Mean nearest-neighbour distance and density in crystals that contain bromine, computed values

This table holds the mean nearest-neighbour distance and density of 16 crystals that contain bromine. The numbers come from PW91 calculations run in SIESTA. The mean atomic mass does not come from the calculations. You can get it from the formula alone.

| crystal | structure | mean atomic mass (u) | mean nearest-neighbour distance (Å) | density (g/cm³) |
|---|---|---|---|---|
| SrBr2 | fluorite | 82.5 | 3.226 | 4.0 |
| NaBr | CsCl type | 51.4 | 3.204 | 3.4 |
| BaSbBr | Fdd2 | 113.0 | 3.165 | 4.7 |
| CsCaBr3 | cubic perovskite | 82.5 | 3.122 | 3.6 |
| NaBr | rock salt | 51.4 | 3.024 | 3.1 |
| Cs2Sn2Br3Cl3 | Amm2 | 84.9 | 2.994 | 3.9 |
| Cs2Ge2Br3Cl3 | P-4m2 | 75.7 | 2.963 | 3.7 |
| K10BrN3 | P-6m2 | 36.6 | 2.891 | 1.7 |
| LiBr | rock salt | 43.4 | 2.767 | 3.4 |
| Ta2Br | C2/m | 147.3 | 2.707 | 12.4 |
| Hg2AsBr | R3m | 139.0 | 2.641 | 7.4 |
| GaCuAsBr | I2_12_12_1 | 72.0 | 2.456 | 4.8 |
| WBrO2 | P4/mmm | 73.9 | 2.088 | 6.4 |
| CsBrF6 | R-3 | 40.9 | 2.078 | 3.6 |
| Ni2BrN | P3m1 | 52.8 | 1.994 | 6.0 |
| KBrO4 | I4_1/a | 30.5 | 1.860 | 3.0 |

The density is highest for Ta2Br (12.4 g/cm³) and lowest for K10BrN3 (1.7 g/cm³). Crystals with a higher mean atomic mass tend to have a higher density as well. Not all crystals follow it. CsCaBr3 has a higher mean atomic mass than Ni2BrN, 82.5 u versus 52.8 u. Its density, however, is lower: 3.6 g/cm³ versus 6.0 g/cm³. The volume per atom is 38.334 Å³ for CsCaBr3 and 14.639 Å³ for Ni2BrN. This explains why CsCaBr3 is less dense, even with heavier atoms. Density is mass per atom divided by volume per atom. There is a further exception. Cs2Sn2Br3Cl3 has a higher mean atomic mass than WBrO2, 84.9 u against 73.9 u. Its density, however, is lower. The values are 3.9 g/cm³ for Cs2Sn2Br3Cl3 and 6.4 g/cm³ for WBrO2. Density is the mean atomic mass over the volume per atom. For Cs2Sn2Br3Cl3 the volume per atom is 36.326 Å³. For WBrO2 it is 19.138 Å³. The extra room makes Cs2Sn2Br3Cl3 less dense, although its atoms are heavier. Whether all of these crystals can be made is not clear from these calculations. Some of them exist only on paper.